A table of minimum direct gaps for crystals of two elements

The table below collects the minimum direct gaps for 10 crystals of two elements, computed with B3LYP in the unnamed plane-wave code. One thing to keep in mind is that the structures were relaxed beforehand with a different method, PBEsol. One column doesn't come from the calculations at all. The mean atomic mass follows directly from each formula.

```
crystal    structure  mean atomic mass (u)  minimum direct gap (eV)
CO2            I-42d                    15                    10.52
SiO2           I-42d                    20                     7.84
TiO2        I4_1/amd                    27                     4.26
GeO2           I-42d                    35                     5.86
ZrO2        I4_1/amd                    41                     6.12
ZnS         wurtzite                    49                     3.82
ZnS      zinc blende                    49                     3.75
ZnS              R3m                    49                     3.78
GeTe       rock salt                   100                     0.87
PbS        rock salt                   120                     1.13
```

Most of the time, the crystal with the higher mean atomic mass is the one with the smaller minimum direct gap. Take ZrO2 and TiO2, though. The mean atomic mass of ZrO2 is higher, 41 u to 27 u, but its minimum direct gap, at 6.12 eV, is larger than the 4.26 eV of TiO2. If we look down the minimum direct gap column, CO2 has the largest minimum direct gap, 10.52 eV, while GeTe has the smallest minimum direct gap, 0.87 eV. For CO2 10.52 eV, SiO2 7.84 eV, GeO2 5.86 eV, where one element steps down a group, the minimum direct gap decreases from each crystal to the next.